### Summary of mean nearest-neighbour distance and surface energy for films that contain lanthanum

The following table gives the mean nearest-neighbour distance and surface energy of 10 films that contain lanthanum, as calculated in UPET 0.3.1 with PET-OMat-S+D3(BJ).

```
crystal           crystal structure   film  mean nearest-neighbour distance (Å)  surface energy (J/m²)
LaAlO3(100)                  I4/mcm  8.1 Å                                 1.97                    1.6
LaLuO3(11-20)                  P3m1  5.6 Å                                 2.17                    1.4
LaScO3(001)                    Pnma  5.6 Å                                 2.10                    1.4
LaGdO3(11-20)                  P3m1  5.7 Å                                 2.22                    1.4
LaAsTe(010)                    Pnma  6.2 Å                                 2.91                    1.2
Na2LaLuS4(010)                 C2/m  6.1 Å                                 2.68                    1.1
LaZnSbO(100)                 P4/nmm  8.4 Å                                 2.46                    0.9
NaLaTe2(10-10)                 R-3m  7.9 Å                                 3.06                    0.8
La2ZnP2Te(11-20)              P-6m2  6.9 Å                                 2.59                    0.8
LaCl3(0001)                  P6_3/m  4.4 Å                                 2.80                    0.3
```

In most cases, a larger mean nearest-neighbour distance goes together with a lower surface energy. Comparing LaAsTe(010) with La2ZnP2Te(11-20) shows an exception. The mean nearest-neighbour distance of LaAsTe(010) is larger (2.91 Å against 2.59 Å), while its surface energy is higher (1.2 J/m² against 0.8 J/m²). Of the crystals in the table, NaLaTe2(10-10) has the largest mean nearest-neighbour distance, at 3.06 Å, and LaAlO3(100) has the smallest, at 1.97 Å.